Listed below are 18 crystals that contain hafnium together with their volumes per atom. These values were obtained from PBE calculations in Quantum ESPRESSO 7.5. It should be kept in mind that the mean atomic mass follows from the composition and was not calculated.

| crystal | structure | volume per atom (Å³) | mean atomic mass (u) |
|---|---|---|---|
| Zr3HfO8 | R-3m | 11.1 | 48 |
| HfTiO4 | I4_1md | 11.8 | 48 |
| HfTiO4 | R-3m | 10.2 | 48 |
| CaHfTiPbO6 | P-42_1m | 12.8 | 57 |
| BaSrZrHfO6 | F-43m | 14.7 | 59 |
| Hf3TiO8 | Cmmm | 10.6 | 59 |
| SrZrHfPbO6 | F-43m | 14.5 | 66 |
| KHf2BiO6 | P4/mmm | 14.0 | 70 |
| Hf3V2CN4 | R3m | 10.8 | 71 |
| HfVSi2 | Cmmm | 15.3 | 71 |
| Hf2CrN3 | P-3m1 | 10.7 | 75 |
| HfNbAlC | P6_3mc | 15.6 | 78 |
| HfSnPb2O6 | Amm2 | 14.4 | 81 |
| Hf2TaNbV8 | R3m | 15.8 | 87 |
| HfPb4O6 | R-3c | 17.0 | 100 |
| Hf4AlCdC2 | P-6m2 | 17.3 | 110 |
| HfZnSb | half-Heusler | 24.6 | 122 |
| Hf2CdAg | P4mm | 20.9 | 144 |

In general, crystals with a higher mean atomic mass also have a larger volume per atom, although the relation is not strict. The tendency is not followed by Hf2CrN3 and BaSrZrHfO6. Here Hf2CrN3 has the higher mean atomic mass, 75 u compared with 59 u, while its volume per atom of 10.7 Å³ is smaller than the value of 14.7 Å³ for BaSrZrHfO6. For the 4 crystals in the table that contain titanium, the mean volume per atom amounts to 11.3 Å³. The remaining crystals average 15.5 Å³. The largest volume per atom in the table belongs to HfZnSb (24.6 Å³). The smallest belongs to HfTiO4 (R-3m) (10.2 Å³). The calculations say nothing about whether these crystals can be made, and some of them have so far existed only on paper.